# A table of bulk modulus and transverse speed of sound for crystals that contain oxygen

Using PBE in VASP 6.6.1, we calculated the bulk modulus and transverse speed of sound of 17 crystals that contain oxygen, and the results are listed below.

\begin{tabular}{lrr}
\hline
crystal & bulk modulus (GPa) & transverse speed of sound (km/s) \\
\hline
LuYO3 (P-3m1) & 147 & 2.33 \\
ZrGeO4 (P4/nbm) & 215 & 3.52 \\
MgTi2GeO6 (R3) & 143 & 3.01 \\
Mg4SnPbO8 (F-43m) & 133 & 3.29 \\
Al3GaO6 (R3) & 222 & 5.32 \\
Li3AgO3 (P4\_2/mnm) & 74 & 2.96 \\
Ba2TiPbO6 (Amm2) & 93 & 2.87 \\
Mg2PbO4 (spinel) & 125 & 2.90 \\
SnSiO4 (P2) & 25 & 2.20 \\
Ge2SnO6 (C2) & 29 & 2.00 \\
NaInO (P4/mmm) & 44 & 2.63 \\
TaNiO4 (Cmmm) & 138 & 3.14 \\
Li2TaSbO6 (R3) & 138 & 4.00 \\
HfWO4 (Cmmm) & 234 & 2.92 \\
Zn2SeO (Cmmm) & 74 & 2.25 \\
Sr2Ta2O7 (Fd-3m) & 153 & 3.72 \\
AlInO3 (cubic perovskite) & 179 & 3.64 \\
\hline
\end{tabular}

Crystals with a higher bulk modulus tend to have a higher transverse speed of sound as well, though there are exceptions. Exceptions exist. For HfWO4, the bulk modulus is 234 GPa and the transverse speed of sound 2.92 km/s, for Li2TaSbO6 they are 138 GPa and 4.00 km/s, so the bulk modulus of HfWO4 is higher while its transverse speed of sound is lower. For bulk modulus, the extremes are HfWO4 (234 GPa), with the highest value, and SnSiO4 (25 GPa), with the lowest value. On average, the bulk modulus is 62 GPa for the 3 crystals that contain tin, and 141 GPa for the others.